Here are 10 crystals that contain zinc, with their effective electron mass, minimum direct gap and effective hole mass as calculated with LAK using VASP. The atoms sit where a prior relaxation with r2SCAN placed them. Mean atomic mass comes straight from the formula rather than from the calculations.

| crystal | structure | mean atomic mass (u) | electron mass (mₑ) | minimum direct gap (eV) | hole mass (mₑ) |
|---|---|---|---|---|---|
| Zn4HgTe5 | I-4 | 110.01 | 0.1 | 1.445 | 0.2 |
| Zn2CdTe3 | Cmc2_1 | 104.33 | 0.1 | 1.786 | 0.3 |
| ZnSnN2 | P2_1/c | 53.03 | 0.1 | 0.765 | 0.3 |
| ZnCd7Se8 | P3m1 | 92.75 | 0.1 | 1.451 | 0.3 |
| Mg3Zn5Te8 | Pm | 88.79 | 0.2 | 2.279 | 0.4 |
| Zn2Cd4Se5S | P3m1 | 83.94 | 0.1 | 1.524 | 0.4 |
| MgZn3S4 | Pm | 43.59 | 0.2 | 3.428 | 0.6 |
| Zn3CdO4 | Cm | 46.57 | 0.2 | 0.966 | 0.6 |
| MgZn3O4 | Cm | 35.56 | 0.3 | 2.029 | 0.9 |
| ZnMoO4 | I4_1/a | 37.55 | 1.1 | 2.395 | 3.1 |

Where the effective electron mass is larger, the effective hole mass is mostly larger too. For effective hole mass, the 3 crystals that contain oxygen average 1.5 mₑ, against 0.4 mₑ for the others. Looking at effective hole mass alone, ZnMoO4 leads with 3.1 mₑ, and Zn4HgTe5 trails with 0.2 mₑ.